For 9 crystals that contain aluminium, the table reports effective electron mass and bulk modulus as obtained from calculations with r2SCAN. These calculations were carried out in VASP 6.6.1.

| crystal | electron mass (mₑ) | bulk modulus (GPa) |
|---|---|---|
| AlIn3Sb2P2 (Amm2) | 0.06 | 57.74 |
| Al2In2SbAs3 (Pm) | 0.07 | 61.29 |
| Al2Ga2SbAs3 (Cmm2) | 0.10 | 68.11 |
| Al2CuAuSe4 (I-4) | 0.13 | 70.23 |
| Al2SbAs (R3m) | 0.13 | 63.71 |
| Al6As5N (P31m) | 0.17 | 89.02 |
| AlIn2Si3C3N3 (P31m) | 0.29 | 189.61 |
| Al3GaO6 (R3) | 0.40 | 251.83 |
| AlGaCu2O4 (P-3m1) | 0.56 | 181.45 |

Where the effective electron mass is larger, the bulk modulus is usually higher as well. A counterexample is found in Al2SbAs and Al2Ga2SbAs3. With 0.13 mₑ against 0.10 mₑ, Al2SbAs has the larger effective electron mass. With 63.71 GPa against 68.11 GPa, its bulk modulus is still lower than that of Al2Ga2SbAs3.